The maximum atomic spin moment and density of states near the Fermi level of point defects in crystals that contain silicon

What follows is a table of 7 point defects in crystals that contain silicon. For each, the maximum atomic spin moment and density of states near the Fermi level come from calculations with PBEsol, carried out in VASP.

```
crystal,crystal structure,defect,max. spin moment of an atom (μB),DOS within 0.4 eV of the Fermi level (states/eV per atom)
CoSi2,fluorite,"Mn-doped, cell of 24 atoms",1.06,0.421
ThPt2Si2,Immm,"10% Fe, −1.2% biaxial strain in the (100) plane",1.55,0.541
Ti3MoSi4,Pmmm,"Fe-doped, −1.5% biaxial strain in the (010) plane, cell of 32 atoms",1.72,0.656
WSiC2,R3m,14.3% Fe,1.87,0.430
MnSi,P2_13,"Si vacancy, cell of 31 atoms",1.88,0.810
CaMnSi,P4/nmm,25% Al,2.07,0.775
FeCo2Si,Heusler,"Cr-doped, cell of 32 atoms",2.72,1.040
```

- The highest density of states near the Fermi level belongs to Cr-doped FeCo2Si (1.040 states/eV per atom), while Mn-doped CoSi2 has the lowest (0.421 states/eV per atom).
- Crystals with a larger maximum atomic spin moment tend to have a higher density of states near the Fermi level as well.
- The tendency does not hold everywhere. Compared with ThPt2Si2 with 10% Fe, WSiC2 with 14.3% Fe has a larger maximum atomic spin moment (1.87 μB against 1.55 μB) but a lower density of states near the Fermi level (0.430 states/eV per atom against 0.541 states/eV per atom).
- WSiC2 with 14.3% Fe and the Si vacancy in MnSi are a near match in maximum atomic spin moment (1.87 μB and 1.88 μB) but not in density of states near the Fermi level, which is 0.430 states/eV per atom for WSiC2 with 14.3% Fe and 0.810 states/eV per atom for the Si vacancy in MnSi.